For 8 crystals that contain magnesium, the bulk modulus and Debye temperature were calculated with MACE-MPA-0. The program used was MACE 0.3.16. The table below shows the results. Whether each of these crystals can be made is not something this kind of calculation can tell. Some of them exist only on paper.

| crystal | bulk modulus (GPa) | elastic Debye temperature (K) |
|---|---|---|
| Mg3Cd3SeS5 (P31m) | 48.5 | 231.1 |
| MgCdSn2O6 (Cm) | 66.2 | 302.6 |
| MgZnCd2O4 (Cm) | 99.7 | 304.9 |
| Mg3Cu4O7 (R3m) | 121.1 | 347.0 |
| MgAl4CdS8 (F-43m) | 83.2 | 407.8 |
| CaMgSn2O6 (R3) | 129.0 | 495.3 |
| CaMg5W2O12 (P-1) | 129.9 | 529.8 |
| Mg3ZnGe4O12 (C2) | 115.5 | 541.8 |

The highest Debye temperature in the table belongs to Mg3ZnGe4O12 (541.8 K), and the lowest to Mg3Cd3SeS5 (231.1 K). The Debye temperature and the bulk modulus tend to rise together: a higher Debye temperature usually goes with a higher bulk modulus. Mg3ZnGe4O12 and CaMgSn2O6 do not follow this tendency. Mg3ZnGe4O12 has the higher Debye temperature (541.8 K against 495.3 K), but its bulk modulus is lower (115.5 GPa against 129.0 GPa). Averaged over the 4 crystals that contain cadmium, the Debye temperature is 311.6 K. Averaged over the rest, it is 478.5 K. Compare MgCdSn2O6 and MgZnCd2O4. Their Debye temperatures are close, 302.6 K against 304.9 K. Their bulk moduli are not: 66.2 GPa against 99.7 GPa.